A table of substitution energy and density of states near the Fermi level for point defects in crystals that contain hafnium

The table below collects the substitution energy and density of states near the Fermi level of 11 point defects in crystals that contain hafnium, all of them calculated with PBEsol in GPAW.

| crystal | crystal structure | defect | substitution energy (eV) | DOS within 0.4 eV of the Fermi level (states/eV per atom) |
|---|---|---|---|---|
| Hf2Mo2C3 | R3m | Fe-doped, cell of 28 atoms | 0.56 | 0.423 |
| HfAl3 | I4/mmm | Ga-doped, cell of 32 atoms | -0.11 | 0.268 |
| HfTiGa4 | I-4m2 | Hg-doped, cell of 24 atoms | 0.68 | 0.366 |
| HfNbAlC | P-3m1 | Ti-doped, cell of 32 atoms | -0.04 | 0.345 |
| HfTiCO | R3m | Zr-doped, cell of 28 atoms | -0.10 | 0.350 |
| HfWO4 | P4/mmm | La-doped, cell of 24 atoms | -0.11 | 0.514 |
| HfSnTe2S2 | Imma | As-doped, cell of 24 atoms | 0.96 | 0.319 |
| HfN | rock salt | C-doped, cell of 32 atoms | 1.31 | 0.288 |
| ZrHfN2 | P-3m1 | Bi-doped, cell of 32 atoms | 6.94 | 0.258 |
| Hf6Ni16Ge7 | Fm-3m | In-doped, cell of 29 atoms | 1.53 | 0.614 |
| HfW2 | cubic Laves | Na-doped, cell of 24 atoms | 4.73 | 0.618 |

As far as this set of crystals is concerned, the density of states near the Fermi level gives no clear indication of the substitution energy. Only neutral defects are treated, and each energy is for atoms exchanged with the pure elements.